**Results for crystals that contain aluminium: shear modulus and elastic constant C33**

This table holds shear modulus and elastic constant C33 for 10 crystals that contain aluminium. The values come from MACE-MPA-0 calculations run in MACE. The mean atomic mass is not a result of the calculations. It follows directly from the formula.

| crystal | structure | mean atomic mass (u) | shear modulus (GPa) | C33 (GPa) |
|---|---|---|---|---|
| LaAlGa2O6 | R3 | 40 | 64 | 263 |
| AlNiCu2 | R3m | 53 | 52 | 258 |
| Hf2AlNi2 | P4/mbm | 100 | 55 | 211 |
| AlCuHg2Se4 | I-4 | 101 | 17 | 55 |
| Al2NiAg | R3m | 55 | 34 | 201 |
| Al4CuAg | P4/mmm | 47 | 20 | 74 |
| AlInB2N4 | P-4m2 | 27 | 110 | 352 |
| AlGa4InN6 | P3m1 | 42 | 92 | 333 |
| LiAl3 | I4/mmm | 22 | 26 | 94 |
| Ta6AlSiC4 | P-6m2 | 99 | 143 | 385 |

For the shear modulus, the two ends of the table are AlCuHg2Se4 at 17 GPa and Ta6AlSiC4 at 143 GPa. There is a tendency for the elastic constant C33 to be higher in crystals whose shear modulus is higher. The tendency does not hold for Hf2AlNi2 and AlNiCu2. The shear modulus of Hf2AlNi2 is higher, at 55 GPa against 52 GPa, but its elastic constant C33 is lower: 211 GPa against 258 GPa. Averaged over the 3 crystals that contain copper, the shear modulus is 30 GPa, against 75 GPa for the rest.

Not all of the crystals listed here are necessarily possible to make, and calculations of this kind cannot tell. Some exist only on paper.